This table covers 9 films with (010) faces. For each one it gives the surface energy and mean nearest-neighbour distance. We calculated these with PET-MAD-S 1.6, using UPET.

| crystal | crystal structure | film | surface energy (J/m²) | mean nearest-neighbour distance (Å) |
|---|---|---|---|---|
| Ta3CN2(010) | Amm2 | 4.6 Å | 3.14 | 2.01 |
| Ti2SiGe(010) | P2_1/m | 7.3 Å | 1.80 | 2.50 |
| ZrTiSi2(010) | Pmc2_1 | 15.4 Å | 2.38 | 2.51 |
| CuAu(010) | C2/m | 13.7 Å | 1.32 | 2.63 |
| TiAl2(010) | Cmmm | 6.0 Å | 1.73 | 2.73 |
| NbW(010) | Cmmm | 11.4 Å | 2.80 | 2.74 |
| Ag2Te(010) | P2_1/c | 4.5 Å | 0.28 | 2.75 |
| TlBiCl4(010) | Cmmm | 10.1 Å | 0.04 | 2.79 |
| K2SiPbTe4(010) | C2/m | 4.2 Å | 0.01 | 2.86 |

There is a trend in the table. Crystals with a higher surface energy tend to have a smaller mean nearest-neighbour distance. NbW(010) does not fit the trend when compared with Ti2SiGe(010). It has the higher surface energy of the two (2.80 J/m² and 1.80 J/m²). However, its mean nearest-neighbour distance is larger (2.74 Å and 2.50 Å). K2SiPbTe4(010) has the largest mean nearest-neighbour distance in the table, at 2.86 Å. Ta3CN2(010) has the smallest mean nearest-neighbour distance, at 2.01 Å.